### Data on crystals of space group Cmc2_1: lattice parameter c and lattice thermal conductivity at 300 K

The values in this table are calculated lattice parameter c and lattice thermal conductivity at 300 K for 9 crystals of space group Cmc2_1, obtained with r2SCAN as implemented in the unnamed code. Unlike the other columns, the mean atomic mass follows directly from each formula.

<table>
<tr><th>crystal</th><th>mean atomic mass (u)</th><th>c (Å)</th><th>lattice thermal conductivity at 300 K (W/(m K))</th></tr>
<tr><td>Ag2SnTe3</td><td>119.5</td><td>7.5131</td><td>0.91</td></tr>
<tr><td>MgZn2Te3</td><td>89.6</td><td>7.1947</td><td>9.55</td></tr>
<tr><td>TaZn2N3</td><td>59.0</td><td>5.3760</td><td>22.79</td></tr>
<tr><td>MgZn2S3</td><td>41.9</td><td>6.3032</td><td>15.08</td></tr>
<tr><td>Mg2SbN3</td><td>35.4</td><td>5.3573</td><td>39.74</td></tr>
<tr><td>Zn2PN3</td><td>34.0</td><td>4.9311</td><td>28.57</td></tr>
<tr><td>MgZn2O3</td><td>33.8</td><td>5.1715</td><td>27.46</td></tr>
<tr><td>Mg2AsN3</td><td>27.6</td><td>5.0361</td><td>42.11</td></tr>
<tr><td>Mg2PN3</td><td>20.3</td><td>4.7074</td><td>27.44</td></tr>
</table>

Mg2AsN3 has the highest lattice thermal conductivity at 300 K, 42.11 W/(m K), while Ag2SnTe3 has the lowest, 0.91 W/(m K). Where the lattice thermal conductivity at 300 K is higher, the lattice parameter c is mostly smaller. Mg2SbN3 and Mg2PN3 go against this tendency. The lattice thermal conductivity at 300 K of Mg2SbN3 is higher (39.74 W/(m K) against 27.44 W/(m K)), yet its lattice parameter c is larger: 5.3573 Å against 4.7074 Å. In Mg2PN3 27.44 W/(m K), Mg2AsN3 42.11 W/(m K), Mg2SbN3 39.74 W/(m K), only one element changes, down its group, and the lattice thermal conductivity at 300 K rises at some steps and falls at others.